Calculated surface energy, mean nearest-neighbour distance and work function of films with (0001) faces

Each row holds one of 11 films with (0001) faces, together with its surface energy, mean nearest-neighbour distance and work function. The values come from PBE calculations run in GPAW 26.7.0.

```
crystal       crystal structure    film  surface energy (J/m²)  mean nearest-neighbour distance (Å)  work function (eV)
LiIn2(0001)           CdI2 type  21.7 Å                  0.556                               3.0275               4.160
FeCo2(0001)           CdI2 type   6.2 Å                  2.169                               2.4947               4.913
Al3Pt2(0001)              P-3m1  15.7 Å                  1.450                               2.5548               4.193
Fe3Ni2(0001)               R-3m  12.3 Å                  2.232                               2.3882               3.799
Nb3Te4(0001)             P6_3/m   9.1 Å                  0.829                               2.7407               4.408
Te(0001)                 P3_121   8.0 Å                  0.545                               2.7452               4.557
Ag(0001)                    hcp  14.5 Å                  0.740                               2.9235               4.422
Al3Ni2(0001)              P-3m1  19.7 Å                  1.673                               2.4392               4.239
Mg3Au(0001)            P6_3/mmc   4.3 Å                  0.815                               2.7685               2.944
Zn(0001)                    hcp  10.2 Å                  0.297                               2.6259               4.219
Cu(0001)                    hcp  10.6 Å                  1.247                               2.5634               4.741
```

At the top end of the mean nearest-neighbour distance range stands LiIn2(0001) with 3.0275 Å. The bottom end is Fe3Ni2(0001) with 2.3882 Å. A larger mean nearest-neighbour distance usually comes with a lower surface energy in this table, with some exceptions. One exception is Ag(0001): its mean nearest-neighbour distance is larger than that of Zn(0001) (2.9235 Å against 2.6259 Å), yet its surface energy is higher, at 0.740 J/m² against 0.297 J/m².